**Results for films with (110) faces: surface energy, work function and density of states near the Fermi level**

Each row of the table is one of 9 films with (110) faces. The columns give the surface energy, work function and density of states near the Fermi level. All entries were obtained with r2SCAN in VASP.

| crystal | crystal structure | film | surface energy (J/m²) | work function (eV) | DOS within 0.2 eV of the Fermi level (states/eV per atom) |
|---|---|---|---|---|---|
| ThSi2(110) | I4_1/amd | 4.3 Å | 1.087 | 3.63 | 0.518 |
| YPt2Ge2(110) | P4/nmm | 4.2 Å | 1.116 | 4.12 | 0.419 |
| ZrAu2(110) | I4/mmm | 7.5 Å | 1.202 | 4.40 | 0.536 |
| Al2Pt(110) | antifluorite | 8.3 Å | 1.484 | 4.52 | 0.404 |
| Si3C(110) | Imm2 | 16.1 Å | 1.555 | 4.62 | 0.155 |
| HfAl(110) | Cmcm | 6.2 Å | 2.294 | 3.41 | 1.060 |
| VRu(110) | CsCl type | 8.4 Å | 2.435 | 4.69 | 0.955 |
| Nb8Sn(110) | I4/mmm | 13.9 Å | 2.610 | 4.54 | 1.158 |
| NiRu(110) | P4/mmm | 9.1 Å | 2.785 | 4.88 | 1.406 |

- No crystal in the table exceeds the density of states near the Fermi level of NiRu(110), which is 1.406 states/eV per atom. None falls below that of Si3C(110), which is 0.155 states/eV per atom.
- In most pairs of crystals, the one with the higher surface energy also has the higher density of states near the Fermi level.
- Si3C(110) does not fit this pattern when set beside ThSi2(110). Its surface energy is higher, 1.555 J/m² against 1.087 J/m². Its density of states near the Fermi level is lower, 0.155 states/eV per atom against 0.518 states/eV per atom.